## Calculated Fermi velocity, volume per atom, density of states near the Fermi level and formation energy of crystals that contain ruthenium

The table collects calculated Fermi velocity, volume per atom, density of states near the Fermi level and formation energy for 15 crystals that contain ruthenium. The method was rev-vdW-DF2, and the program CP2K 2026.2.

\begin{tabular}{lrrrr}
\hline
crystal & mean Fermi velocity (×10⁵ m/s) & volume per atom (Å³) & DOS within 0.2 eV of the Fermi level (states/eV per atom) & formation energy (eV/atom) \\
\hline
RuMoSi (half-Heusler) & 3.53 & 16.321 & 0.178 & -0.18 \\
Ru2SiGe (Heusler) & 8.42 & 13.413 & 0.183 & -0.28 \\
Al2CuRu (P4/mmm) & 6.64 & 13.420 & 0.300 & -0.48 \\
CaRuN2 (R3m) & 2.86 & 14.546 & 0.427 & -0.17 \\
RuSnN2 (R3m) & 2.61 & 15.698 & 0.436 & 0.40 \\
BaRuN2 (R3m) & 2.72 & 17.418 & 0.567 & 0.20 \\
Ta3Ru (Fm-3m) & 5.07 & 16.637 & 0.609 & -0.22 \\
AlRu (NiAs type) & 4.44 & 14.062 & 0.700 & -0.34 \\
RuPbN2 (R3m) & 2.40 & 16.303 & 0.750 & 0.54 \\
Nb2CuRu (P4/mmm) & 3.35 & 15.525 & 0.788 & -0.02 \\
AlRu (CsCl type) & 5.47 & 13.550 & 0.812 & -0.59 \\
TaRuN2 (P-6m2) & 2.62 & 10.583 & 0.903 & -0.33 \\
Ti2CuRu (P4/mmm) & 2.64 & 14.407 & 0.972 & -0.40 \\
VRuSi (half-Heusler) & 2.31 & 15.517 & 1.551 & -0.21 \\
NbRu (CsCl type) & 3.36 & 15.936 & 1.595 & -0.15 \\
\hline
\end{tabular}

By and large, volume per atom and formation energy rise together in this table, with a larger volume per atom usually meaning a higher formation energy. Compare Ta3Ru with Nb2CuRu. The volume per atom of Ta3Ru is 16.637 Å³, that of Nb2CuRu 15.525 Å³, and yet the formation energy of Ta3Ru (−0.22 eV/atom) is lower than that of Nb2CuRu (−0.02 eV/atom).

RuMoSi and RuSnN2 also run against the tendency. Although the volume per atom of RuMoSi is larger (16.321 Å³, compared with 15.698 Å³ for RuSnN2), its formation energy is lower, at −0.18 eV/atom as opposed to 0.40 eV/atom. Averaged over the 3 crystals that contain aluminium, the volume per atom is 13.677 Å³. Over the remaining crystals it is 15.192 Å³.